For 10 films with (0001) faces, we calculated the surface energy and mean nearest-neighbour distance with EAM, using LAMMPS 22 Jul 2025, and collect the results in the following table.

| crystal | crystal structure | film | surface energy (J/m²) | mean nearest-neighbour distance (Å) |
|---|---|---|---|---|
| Ru(0001) | hcp | 10.7 Å | 3.0 | 2.658 |
| Co(0001) | hcp | 10.1 Å | 2.3 | 2.470 |
| Cu(0001) | hcp | 10.6 Å | 1.8 | 2.546 |
| Fe2Ni9Pt(0001) | P-3m1 | 12.4 Å | 1.7 | 2.478 |
| Zr(0001) | P6/mmm | 14.5 Å | 1.7 | 2.998 |
| Ti(0001) | hcp | 13.9 Å | 1.3 | 2.916 |
| Au(0001) | hcp | 12.0 Å | 1.2 | 2.794 |
| Al(0001) | P6_3/mmc | 11.6 Å | 0.9 | 2.846 |
| Ag(0001) | R-3m | 21.3 Å | 0.6 | 2.880 |
| Mg(0001) | R-3m | 13.0 Å | 0.4 | 3.148 |

The highest surface energy in the table belongs to Ru(0001), with 3.0 J/m², and the lowest surface energy to Mg(0001), with 0.4 J/m². In most cases, a larger mean nearest-neighbour distance goes together with a lower surface energy. A comparison of Zr(0001) with Al(0001) runs against this tendency: Zr(0001) has a larger mean nearest-neighbour distance (2.998 Å against 2.846 Å), and yet its surface energy, 1.7 J/m², is higher than the 0.9 J/m² of Al(0001).